**The minimum direct gap, ionisation energy and electron affinity of films with (110) faces**

What follows is a table of 9 films with (110) faces with their minimum direct gap, ionisation energy and electron affinity, each value calculated with LAK in VASP 6.6.1. Before these calculations, the structures were relaxed with r2SCAN.

| crystal | crystal structure | film | minimum direct gap (eV) | ionisation energy (eV) | electron affinity (eV) |
|---|---|---|---|---|---|
| Ca2AuBi(110) | Heusler | 10.6 Å | 0.429 | 3.38 | 3.1 |
| Li4HN(110) | I4_1/a | 5.1 Å | 1.826 | 3.39 | 1.6 |
| SrSe(110) | rock salt | 6.6 Å | 1.473 | 3.98 | 2.5 |
| SnPbTe2(110) | P4/mmm | 9.5 Å | 0.377 | 3.99 | 3.6 |
| CaC2(110) | I4/mmm | 13.5 Å | 2.184 | 5.24 | 3.3 |
| BAs(110) | zinc blende | 16.9 Å | 1.967 | 5.35 | 4.6 |
| ZnTe(110) | zinc blende | 8.6 Å | 2.390 | 5.39 | 3.0 |
| AlN(110) | zinc blende | 7.8 Å | 3.362 | 5.66 | 2.8 |
| ZnS(110) | zinc blende | 11.6 Å | 3.251 | 6.46 | 3.2 |

The ionisation energy ranges from 3.38 eV for Ca2AuBi(110) up to 6.46 eV for ZnS(110). The minimum direct gap follows the ionisation energy fairly well, in the sense that crystals whose ionisation energy is higher mostly have a larger minimum direct gap too. SnPbTe2(110) and Li4HN(110) go against the trend. With an ionisation energy of 3.99 eV, SnPbTe2(110) lies above Li4HN(110) at 3.39 eV, while its minimum direct gap is smaller, at 0.377 eV against 1.826 eV. With an ionisation energy of 3.38 eV, Ca2AuBi(110) is almost level with Li4HN(110) at 3.39 eV, but the minimum direct gap is 0.429 eV for Ca2AuBi(110) and 1.826 eV for Li4HN(110).